The table holds 15 crystals of space group Cm. It lists their minimum direct gaps. CP2K was used to compute these with PBE. All structures had been relaxed with PBEsol before this step. The column for mean atomic mass needs no calculation. It follows directly from the formula.

| crystal | minimum direct gap (eV) | mean atomic mass (u) |
|---|---|---|
| Li3AuH4O4 | 2.88 | 23.8 |
| Sc2TiSiO7 | 4.19 | 25.3 |
| Y3ScSi6N8O6 | 2.95 | 28.7 |
| Ca5CdO6 | 2.53 | 34.1 |
| Sc3AlInN5 | 1.47 | 34.7 |
| TaNbAl2O8 | 3.13 | 38.0 |
| AlGa5N6 | 2.24 | 38.3 |
| Zr3GeO8 | 3.86 | 39.5 |
| Ga3InO6 | 1.91 | 42.0 |
| Al5As3P2 | 1.91 | 42.2 |
| Ti2SnPb3O9 | 2.51 | 65.3 |
| In6AsP5 | 0.50 | 76.6 |
| Cd6TeSe2S3 | 0.43 | 88.0 |
| Cd3Te2Se | 0.63 | 111.9 |
| Bi2Sb2Te5Se | 0.15 | 137.8 |

The minimum direct gap ranges from 0.15 eV to 4.19 eV. The low end is Bi2Sb2Te5Se. The high end is Sc2TiSiO7. Crystals with a higher mean atomic mass mostly have a smaller minimum direct gap. This is a tendency, not a strict rule.

Zr3GeO8 and Ca5CdO6 go against this tendency. Zr3GeO8 has the higher mean atomic mass, 39.5 u against 34.1 u. Yet its minimum direct gap is larger, 3.86 eV against 2.53 eV. Another exception follows from Ti2SnPb3O9 and Sc3AlInN5. For Ti2SnPb3O9, the mean atomic mass is 65.3 u. For Sc3AlInN5, it is 34.7 u. So Ti2SnPb3O9 has the higher mean atomic mass. The minimum direct gap of Ti2SnPb3O9, however, is larger: 2.51 eV against 1.47 eV.